**Results for crystals that contain aluminium: effective electron mass and band gap**

For 11 crystals that contain aluminium, the effective electron mass and band gap were calculated with LDA, using CP2K. The values are collected below. Before these calculations, the structures had been relaxed with PBEsol.

\begin{tabular}{lrr}
\hline
crystal & electron mass (mₑ) & band gap (eV) \\
\hline
Al3Ga2BN6 (P31m) & 0.31 & 3.42 \\
ScAlBi2O6 (R3) & 0.56 & 2.77 \\
AlSbO4 (P3\_121) & 0.47 & 2.65 \\
ScAlGa2N4 (P-42m) & 0.28 & 2.55 \\
Zn2Al3GaO8 (Cm) & 0.30 & 2.28 \\
Al3GaAsP3 (R3m) & 0.34 & 1.36 \\
Al7Te10 (R32) & 0.78 & 1.32 \\
Y3AlGaN5 (Cm) & 0.32 & 0.85 \\
Al4In3As4P3 (R3m) & 0.08 & 0.73 \\
Sc2Al2GaSb5 (Cm) & 0.66 & 0.70 \\
Al3SbAsP (Pmm2) & 0.23 & 0.69 \\
\hline
\end{tabular}

Knowing the effective electron mass of a crystal in this set says little about its band gap. The 3 crystals that contain phosphorus have a mean band gap of 0.93 eV, the others one of 2.07 eV. The band gap ranges from 0.69 eV for Al3SbAsP up to 3.42 eV for Al3Ga2BN6. Band gaps calculated with LDA are usually smaller than measured ones. A calculation of this type cannot show that a crystal can be made. Several of the crystals here are so far only on paper.